**Surface energy, maximum atomic spin moment and density of states near the Fermi level across films that contain iron**

Let's start with the table. It has 6 films that contain iron, and the surface energy, maximum atomic spin moment and density of states near the Fermi level for each come from calculations with LDA in VASP 6.6.1.

| crystal | crystal structure | film | surface energy (J/m²) | max. spin moment of an atom (μB) | DOS within 0.2 eV of the Fermi level (states/eV per atom) |
|---|---|---|---|---|---|
| Fe2B(101) | I4/mcm | 7.9 Å | 3.54 | 2.255 | 1.0 |
| Fe3NiB2(110) | Fmm2 | 7.0 Å | 3.18 | 2.340 | 0.9 |
| Fe2Ni3(100) | C2/m | 10.6 Å | 3.02 | 2.756 | 1.1 |
| FeCo2Pt(010) | C2/m | 5.2 Å | 2.74 | 2.834 | 1.2 |
| VAlFeCo(110) | F-43m | 4.0 Å | 2.62 | 0.000 | 0.9 |
| Fe3CoNiPt(11-20) | P3m1 | 6.0 Å | 2.60 | 2.724 | 1.1 |

Now compare density of states near the Fermi level with maximum atomic spin moment: crystals with a higher density of states near the Fermi level mostly have a larger maximum atomic spin moment too. Against the trend, Fe2B(101) has a higher density of states near the Fermi level than Fe3NiB2(110), 1.0 states/eV per atom against 0.9 states/eV per atom, and a maximum atomic spin moment that is smaller, 2.255 μB against 2.340 μB.